Fermi velocity and density of states near the Fermi level of crystals that contain aluminium

Calculations with WC, run in FLEUR, provide the Fermi velocity and density of states near the Fermi level of the 9 crystals that contain aluminium in the table below. We use crystal structures that PBEsol relaxed beforehand. We take the mean atomic mass from the chemical formula. No calculation is needed for it.

```json
[
  {"crystal": "HfAlCu2 (Heusler)", "mean Fermi velocity (×10⁵ m/s)": 7.65, "DOS within 0.2 eV of the Fermi level (states/eV per atom)": 0.3, "mean atomic mass (u)": 83.1},
  {"crystal": "MnAlCdCu (P4mm)", "mean Fermi velocity (×10⁵ m/s)": 4.72, "DOS within 0.2 eV of the Fermi level (states/eV per atom)": 0.4, "mean atomic mass (u)": 64.5},
  {"crystal": "TiAl2 (I4/mmm)", "mean Fermi velocity (×10⁵ m/s)": 4.48, "DOS within 0.2 eV of the Fermi level (states/eV per atom)": 0.5, "mean atomic mass (u)": 33.9},
  {"crystal": "AlCu2Pt (R-3m)", "mean Fermi velocity (×10⁵ m/s)": 6.34, "DOS within 0.2 eV of the Fermi level (states/eV per atom)": 0.4, "mean atomic mass (u)": 87.3},
  {"crystal": "TaAl2Co (P4/mmm)", "mean Fermi velocity (×10⁵ m/s)": 3.65, "DOS within 0.2 eV of the Fermi level (states/eV per atom)": 0.7, "mean atomic mass (u)": 73.5},
  {"crystal": "Mn2AlCu (Pmmm)", "mean Fermi velocity (×10⁵ m/s)": 3.13, "DOS within 0.2 eV of the Fermi level (states/eV per atom)": 0.8, "mean atomic mass (u)": 50.1},
  {"crystal": "TiAl3 (P4/mmm)", "mean Fermi velocity (×10⁵ m/s)": 4.03, "DOS within 0.2 eV of the Fermi level (states/eV per atom)": 0.8, "mean atomic mass (u)": 32.2},
  {"crystal": "LiAl2Rh (Heusler)", "mean Fermi velocity (×10⁵ m/s)": 8.21, "DOS within 0.2 eV of the Fermi level (states/eV per atom)": 0.4, "mean atomic mass (u)": 41.0},
  {"crystal": "LiAl2Pd (Heusler)", "mean Fermi velocity (×10⁵ m/s)": 10.72, "DOS within 0.2 eV of the Fermi level (states/eV per atom)": 0.2, "mean atomic mass (u)": 41.8}
]
```

When we move to crystals whose Fermi velocity is higher, the density of states near the Fermi level mostly becomes lower. The tendency does not hold for TiAl3 and TaAl2Co. Although TiAl3 has a higher Fermi velocity (4.03 ×10⁵ m/s against 3.65 ×10⁵ m/s), its density of states near the Fermi level is higher than that of TaAl2Co (0.8 states/eV per atom against 0.7 states/eV per atom). The lowest Fermi velocity belongs to Mn2AlCu (3.13 ×10⁵ m/s), the highest Fermi velocity to LiAl2Pd (10.72 ×10⁵ m/s).